We calculated the entropy at 298 K, Debye temperature and bulk modulus of 9 crystals of three elements with PET-OMAD-S, using UPET, and collected the results in the table below.

| crystal | entropy at 298 K (J/(K·mol of atoms)) | elastic Debye temperature (K) | bulk modulus (GPa) |
|---|---|---|---|
| Cd4Se3S (P-43m) | 41.8 | 181.79 | 53.4 |
| Sr3SnO (Pm-3m) | 39.5 | 295.69 | 47.9 |
| Ga4Sb3P (P-43m) | 36.2 | 264.04 | 54.3 |
| Mg4SiPb (P4/mmm) | 32.2 | 321.89 | 45.0 |
| ScZrRu2 (P4/mmm) | 30.4 | 377.64 | 162.9 |
| ZnBeSe2 (P-4m2) | 28.8 | 342.10 | 68.7 |
| ZrMoSi (Pnma) | 25.2 | 498.03 | 170.2 |
| OsAsS (P2_1/c) | 24.5 | 430.70 | 168.5 |
| B4As3N (P-43m) | 14.1 | 750.01 | 172.7 |

Looking at the bulk modulus, B4As3N comes out on top with 172.7 GPa, and Mg4SiPb comes last with 45.0 GPa. Crystals with a higher entropy at 298 K tend to have a lower bulk modulus, though not in every case. For Cd4Se3S against Mg4SiPb it works the other way: the higher entropy at 298 K belongs to Cd4Se3S (41.8 J/(K·mol of atoms) against 32.2 J/(K·mol of atoms)), but the bulk modulus of Cd4Se3S is higher (53.4 GPa against 45.0 GPa).